## Results for crystals that contain beryllium: band gap, volume per atom, minimum optical phonon frequency and effective hole mass

The table lists band gap, volume per atom, minimum optical phonon frequency and effective hole mass for 18 crystals that contain beryllium, calculated with r2SCAN in the unnamed plane-wave code.

| crystal | band gap (eV) | volume per atom (Å³) | min. optical phonon at Γ (cm⁻¹) | hole mass (mₑ) |
|---|---|---|---|---|
| Be2GaCuS4 (I-42m) | 2.48 | 16.4 | 126 | 0.655 |
| Li2BeSnS4 (I-4) | 3.04 | 19.7 | 127 | 0.672 |
| MgBeSi2As4 (I-4) | 1.48 | 21.2 | 100 | 0.271 |
| BeAg2SnS4 (I-4) | 1.41 | 21.2 | 36 | 0.636 |
| ZnBeGe2N4 (I-4) | 2.91 | 10.2 | 202 | 0.525 |
| Zn4BeSe5 (I-4) | 2.35 | 21.5 | 83 | 0.318 |
| ZnBeS2 (R3m) | 3.29 | 17.0 | 115 | 0.492 |
| Mg2BeCd2Te5 (R3m) | 1.96 | 32.1 | 22 | 0.339 |
| BeCu2SiSeS3 (Cm) | 1.59 | 17.3 | 102 | 0.591 |
| BaBe3O4 (P-62c) | 4.80 | 10.8 | 89 | 1.633 |
| Zn2BeSe2S (P3m1) | 2.53 | 19.9 | 53 | 0.359 |
| BeCd4Se5 (I-4) | 1.49 | 26.0 | 52 | 0.293 |
| Na2BeSnS4 (I-4) | 2.90 | 22.5 | 92 | 0.685 |
| BeAl2SiAs4 (I-42m) | 1.51 | 20.9 | 116 | 0.269 |
| ZnBe3Te2S2 (R3m) | 2.07 | 19.8 | 59 | 0.356 |
| Be4CdTe5 (I-4m2) | 2.17 | 24.9 | 41 | 0.343 |
| BeCd2Se2S (I-4m2) | 1.72 | 23.4 | 46 | 0.346 |
| ZnBeTe2 (Pmc2_1) | 2.04 | 25.5 | 50 | 0.355 |

The minimum optical phonon frequency ranges from 22 cm⁻¹ for Mg2BeCd2Te5 to 202 cm⁻¹ for ZnBeGe2N4. A higher minimum optical phonon frequency mostly goes with a smaller volume per atom in this table. BeAl2SiAs4 and BaBe3O4 do not follow this tendency. BeAl2SiAs4 has the higher minimum optical phonon frequency (116 cm⁻¹ against 89 cm⁻¹), but its volume per atom is larger (20.9 Å³ against 10.8 Å³). The mean minimum optical phonon frequency is 40 cm⁻¹ among the 4 crystals that contain cadmium and 96 cm⁻¹ among the rest.